Using SIESTA 5.4.2, I obtained the maximum atomic spin moment and maximum gap near the Fermi level of 9 point defects in crystals that contain oxygen at the optB88-vdW level. These calculated values are listed in the table. All calculations start from structures that I relaxed previously with PBEsol.

```
crystal    crystal structure                                      defect  max. spin moment of an atom (μB)  max. gap near the Fermi level (eV)
Rb2MoO4                 C2/m                   V-doped, cell of 28 atoms                             0.344                               3.921
ZrHf3O8                I-42m           Li interstitial, cell of 25 atoms                             0.192                               3.518
ScGa2InO6                 R3                  Cd-doped, cell of 40 atoms                             0.113                               2.272
NbGa2SbO8                 Cm  Ga vacancy (site 2 of 2), cell of 35 atoms                             0.928                               1.970
KBrO4                 I4_1/a                  Ba-doped, cell of 24 atoms                             0.350                               1.834
AlIn3O6                   R3  In vacancy (site 1 of 3), cell of 39 atoms                             0.420                               1.762
BaZrO3      cubic perovskite                   V-doped, cell of 40 atoms                             0.879                               1.615
MgZn2O3                   Cm                  Cu-doped, cell of 36 atoms                             0.572                               0.998
Si2GeSnO8                 C2                  Fe-doped, cell of 48 atoms                             3.046                               0.735
```

I observe a general tendency for the maximum atomic spin moment to be smaller in crystals whose maximum gap near the Fermi level is larger, with some exceptions. The trend breaks down for V-doped Rb2MoO4 relative to Cd-doped ScGa2InO6. Its maximum gap near the Fermi level is larger, at 3.921 eV against 2.272 eV, but its maximum atomic spin moment is larger, at 0.344 μB against 0.113 μB. A further exception is found for the Ga vacancy in NbGa2SbO8 and the In vacancy in AlIn3O6: the Ga vacancy in NbGa2SbO8 has the larger maximum gap near the Fermi level (1.970 eV against 1.762 eV), yet its maximum atomic spin moment of 0.928 μB is larger than the 0.420 μB of the In vacancy in AlIn3O6. The maximum atomic spin moment ranges from 0.113 μB for Cd-doped ScGa2InO6 to 3.046 μB for Fe-doped Si2GeSnO8.